Listed below are 7 films that contain vanadium with their work function, maximum atomic spin moment and density of states near the Fermi level. These are calculated values, obtained with PBE in Quantum ESPRESSO.

| crystal | crystal structure | film | work function (eV) | max. spin moment of an atom (μB) | DOS within 0.2 eV of the Fermi level (states/eV per atom) |
|---|---|---|---|---|---|
| Ti2V3O10(001) | – | 7 Å, Ti at the surface | 3.8 | 0.95 | 0.383 |
| Zr2VCoH6(010) | Amm2 | 3.6 Å | 3.4 | 0.85 | 0.482 |
| VO2(001) | rutile | 5.7 Å | 4.9 | 0.84 | 0.501 |
| TaVO4(010) | Cmmm | 13.5 Å | 4.9 | 1.45 | 0.534 |
| V3GaCo3Si2(110) | – | 12 Å, Ga at the surface | 4.5 | 1.06 | 0.567 |
| VAg3(111) | Cu3Au type | 4.8 Å | 4.3 | 2.72 | 1.139 |
| Ta3V2W5(100) | – | 8 Å, V at the surface | 3.7 | 1.27 | 1.155 |

There is a general tendency for the maximum atomic spin moment to be larger where the density of states near the Fermi level is higher. This does not hold for VO2(001) and Ti2V3O10(001). The density of states near the Fermi level of VO2(001) is higher, at 0.501 states/eV per atom against 0.383 states/eV per atom, but its maximum atomic spin moment is smaller, at 0.84 μB against 0.95 μB. Taking separately the 3 crystals that contain oxygen, I find a mean density of states near the Fermi level of 0.473 states/eV per atom, compared with 0.836 states/eV per atom for the other crystals. For VAg3(111) and Ta3V2W5(100), the density of states near the Fermi level hardly differs (1.139 states/eV per atom against 1.155 states/eV per atom), while the maximum atomic spin moment differs clearly (2.72 μB against 1.27 μB).